### The effective electron mass, volume per atom and effective hole mass of crystals that contain magnesium

What follows is a table of 15 crystals that contain magnesium together with their effective electron mass, volume per atom and effective hole mass. The values are not measured but calculated, using SG4 as implemented in VASP.

```
crystal        structure  electron mass (mₑ)  volume per atom (Å³)  hole mass (mₑ)
MgCd4Te5             R3m               0.081                34.034             0.2
MgZnCd2Te4          Amm2               0.090                32.338             0.2
MgGeSb2            I-42d               0.039                30.932             0.1
MgGeSbAs      I2_12_12_1               0.051                27.436             0.1
MgZnCd2Se4          Amm2               0.096                26.165             0.2
MgGeAs2            I-42d               0.069                24.459             0.1
Ba2MgO3            P-3m1               0.561                16.532             1.0
MgZnCd2O4           Amm2               0.100                13.935             0.3
Mg2C        antifluorite               0.248                13.257             0.3
Ca2MgO3            P-3m1               0.659                12.183             0.9
Mg3BeC2            Pn-3m               0.247                11.715             0.4
MgGeN2             I-42d               0.230                11.687             0.5
Mg2AlGa3O8          R-3m               0.303                10.195             1.4
MgBeC       half-Heusler               0.275                 9.866             0.4
MgBe7C4            P-43m               0.287                 7.487             0.3
```

The largest volume per atom in the table belongs to MgCd4Te5 and the smallest to MgBe7C4, the two values being 34.034 Å³ and 7.487 Å³. The effective electron mass broadly moves against the volume per atom, so that crystals whose volume per atom is larger tend to have an effective electron mass that is smaller. A departure from this tendency is seen for Ba2MgO3 and MgGeN2. Of the two, Ba2MgO3 has the larger volume per atom, 16.532 Å³ compared with 11.687 Å³, whereas its effective electron mass, 0.561 mₑ, is larger than the 0.230 mₑ of MgGeN2. Grouping the crystals shows a mean volume per atom of 9.689 Å³ for the 3 that contain beryllium, set against 21.096 Å³ for all the others. Calculations of this kind do not show whether all of these crystals can actually be made, and some of them exist only on paper.